Listed below are 8 crystals that contain gallium with their minimum optical phonon frequency and band gap, as calculated with PBEsol in Quantum ESPRESSO.

```
crystal                min. optical phonon at Γ (cm⁻¹)  band gap (eV)
AlGa3O6 (R3)                                    166.60           3.32
Ga2CdS4 (I-4)                                    81.49           2.16
AlGa3P4 (P3m1)                                   62.91           1.33
ZrGaAu (half-Heusler)                           166.39           0.62
AlGa3P2N2 (Cmm2)                                121.34           0.00
GaInSbP (R3m)                                    46.96           0.00
GaBSbP3 (P3m1)                                   40.15           0.00
GaInSbP (Pmm2)                                   48.52           0.00
```

A larger band gap mostly went together with a higher minimum optical phonon frequency. The tendency did not hold for Ga2CdS4 and ZrGaAu. With a larger band gap (2.16 eV against 0.62 eV), Ga2CdS4 nevertheless had the lower minimum optical phonon frequency of the two (81.49 cm⁻¹ against 166.39 cm⁻¹). AlGa3P4 and AlGa3P2N2 likewise did not follow the tendency: with 1.33 eV against 0.00 eV, AlGa3P4 had the larger band gap, while its minimum optical phonon frequency was lower, at 62.91 cm⁻¹ against 121.34 cm⁻¹ for AlGa3P2N2. Divided into the 5 crystals that contain phosphorus and the remaining ones, the table gave mean values of band gap of 0.27 eV and 2.03 eV.